The table below gives the band gap and bulk modulus of 9 crystals of space group C2/m that contain nitrogen, calculated with PBE in the unnamed plane-wave code.

```
crystal,band gap (eV),bulk modulus (GPa)
Sc3In2N5,1.60,181
Sc3Ga2N5,1.17,194
Al2GaIn3N6,1.15,192
Sc3Al2N5,0.68,209
Sc3GaIn2N6,0.35,180
Hf2Mo5N7,0.00,236
TiNb2N3,0.00,296
ZrHfN2,0.00,256
NbMo3N4,0.00,338
```

The series Sc3Al2N5 0.68 eV, Sc3Ga2N5 1.17 eV, Sc3In2N5 1.60 eV swaps one element for its heavier neighbour in the same group, and the band gap rises throughout. Here bulk modulus and band gap tend to go in opposite directions: where the bulk modulus is higher, the band gap is mostly smaller. Sc3Ga2N5 and Sc3GaIn2N6 run against this: Sc3Ga2N5 has the higher bulk modulus (194 GPa against 180 GPa), yet its band gap is larger (1.17 eV against 0.35 eV). The mean band gap is 1.03 eV for the 3 crystals that contain indium and 0.31 eV for all the others. The bulk modulus hardly differs between Sc3In2N5 (181 GPa) and Sc3GaIn2N6 (180 GPa). The band gap, on the other hand, does: 1.60 eV against 0.35 eV.